This table collects calculated density and minimum direct gap for 13 crystals of four elements. The method throughout is AM05, and the program is VASP.

```
crystal             density (g/cm³)  minimum direct gap (eV)
Al2SiGeO7 (Cm)                3.819                      3.8
Cs2YAgI6 (Fm-3m)              4.696                      2.6
Mg2Ag2CS (P4mm)               4.850                      0.4
ScAl2InN4 (P2/m)              5.563                      1.9
NaNb2AgO6 (R3)                5.689                      2.1
Ba2ZrSnO6 (P4/mmm)            6.700                      2.6
Sr2SnPbO6 (I4/m)              7.008                      0.9
SrCaHf2O6 (P4/mmm)            7.088                      3.7
BaHfSO2 (P4/mmm)              7.124                      2.4
CaSnBi2O6 (R-3)               7.411                      2.8
SrHf2SnO6 (P4/mmm)            7.958                      2.9
NbAlPb2O6 (P4/mmm)            8.613                      0.8
AlPb2SbO6 (P4/mmm)            9.018                      1.1
```

The minimum direct gap does not follow the density in any clear way across the crystals listed. A mean density of 8.213 g/cm³ is found for the 3 crystals that contain lead, against 6.090 g/cm³ for all other crystals in the table.